**Calculated volume per atom and maximum atomic spin moment of crystals that contain fluorine**

The following table gives the volume per atom and maximum atomic spin moment of 11 crystals that contain fluorine, as calculated with PBEsol in VASP 6.6.1.

| crystal | volume per atom (Å³) | max. spin moment of an atom (μB) |
|---|---|---|
| K2CrF4 (I4/mmm) | 16.185 | 3.6 |
| CuRhF8 (Imm2) | 12.867 | 1.1 |
| BaNiF4 (Cmc2_1) | 14.260 | 1.7 |
| TiVF6 (Fm-3m) | 14.493 | 2.2 |
| Ti4H7F (P-43m) | 7.567 | 0.4 |
| MnInF4 (P-43m) | 18.035 | 4.3 |
| NiPtF6 (R-3) | 11.847 | 1.6 |
| Cs2LiMnF6 (Fm-3m) | 15.282 | 3.6 |
| VF2 (rutile) | 12.128 | 2.7 |
| NaMnF3 (cubic perovskite) | 13.933 | 4.5 |
| InCuF4 (Cmmm) | 13.659 | 0.2 |

Crystals with a larger maximum atomic spin moment generally also had a larger volume per atom. A comparison of NiPtF6 and InCuF4 gave a contrary result: NiPtF6 had a larger maximum atomic spin moment (1.6 μB, against 0.2 μB for InCuF4), but its volume per atom was smaller (11.847 Å³, against 13.659 Å³). A further exception was NaMnF3, which had a larger maximum atomic spin moment than K2CrF4 (4.5 μB against 3.6 μB), yet its volume per atom of 13.933 Å³ was smaller than that of K2CrF4, at 16.185 Å³. A mean volume per atom of 15.750 Å³ was found for the 3 crystals that contain manganese, and one of 12.876 Å³ for the rest.